Computed mean nearest-neighbour distance, minimum direct gap and formation energy of crystals that contain zinc

The mean nearest-neighbour distance, minimum direct gap and formation energy of 12 crystals that contain zinc were calculated with PBEsol in Quantum ESPRESSO 7.5 and are gathered in the table that follows. Unlike the other columns, the mean atomic mass comes from the formula alone and not from the calculations.

| crystal | mean nearest-neighbour distance (Å) | minimum direct gap (eV) | formation energy (eV/atom) | mean atomic mass (u) |
|---|---|---|---|---|
| CaZnF4 (Cmmm) | 2.06 | 4.95 | -3.08 | 30.24 |
| MgZnAl4O8 (F-43m) | 1.92 | 4.43 | -2.88 | 23.26 |
| MgZnO2 (Amm2) | 2.11 | 3.00 | -2.08 | 30.42 |
| Zn2Ga2O5 (P6_3/mmc) | 1.95 | 1.14 | -1.69 | 38.91 |
| HfZnN2 (P3m1) | 2.02 | 2.53 | -1.12 | 67.97 |
| Mg2ZnCdS4 (P4mm) | 2.55 | 1.34 | -1.00 | 44.33 |
| ZnS (P3m1) | 2.32 | 2.10 | -0.82 | 48.72 |
| Zn5TeS4 (I-4m2) | 2.36 | 1.14 | -0.70 | 58.27 |
| ZnSiS3 (Cc) | 2.14 | 2.47 | -0.68 | 37.93 |
| Zn5Te3Se2 (I-4m2) | 2.53 | 0.97 | -0.48 | 86.76 |
| ZnHgS2 (P3m1) | 2.37 | 0.34 | -0.46 | 82.52 |
| Zn3P2 (P4_2/nmc) | 2.34 | 0.24 | -0.16 | 51.62 |

The formation energy and the mean nearest-neighbour distance move largely in step, and a larger mean nearest-neighbour distance is found mostly among the crystals whose formation energy is higher. Compare Zn3P2 with Mg2ZnCdS4. The former has the higher formation energy, -0.16 eV/atom against -1.00 eV/atom, but its mean nearest-neighbour distance is smaller, 2.34 Å against 2.55 Å. The mean nearest-neighbour distance ranges from 1.92 Å for MgZnAl4O8 to 2.55 Å for Mg2ZnCdS4.